### Transverse speed of sound, longitudinal speed of sound and density of states near the Fermi level across crystals of space group I4_1md

We calculate the transverse speed of sound, longitudinal speed of sound and density of states near the Fermi level of 10 crystals of space group I4_1md with PBEsol, using VASP 6.6.1, and collect the results in the table below.

```
crystal  transverse speed of sound (km/s)  longitudinal speed of sound (km/s)  DOS within 0.2 eV of the Fermi level (states/eV per atom)
BaAlGe                               2.60                                4.31                                                       0.66
WAs                                  2.55                                5.03                                                       0.63
LaAlGe                               3.02                                5.08                                                       0.18
WP                                   3.15                                5.85                                                       0.53
MoAs                                 3.19                                6.04                                                       0.70
TiWN                                 3.36                                6.20                                                       0.56
TiMoN                                3.54                                6.62                                                       0.82
TiMoC                                3.48                                6.84                                                       0.68
NbS                                  3.92                                7.05                                                       0.55
MoP                                  4.03                                7.34                                                       0.59
```

No consistent trend links the density of states near the Fermi level to the transverse speed of sound among the crystals listed.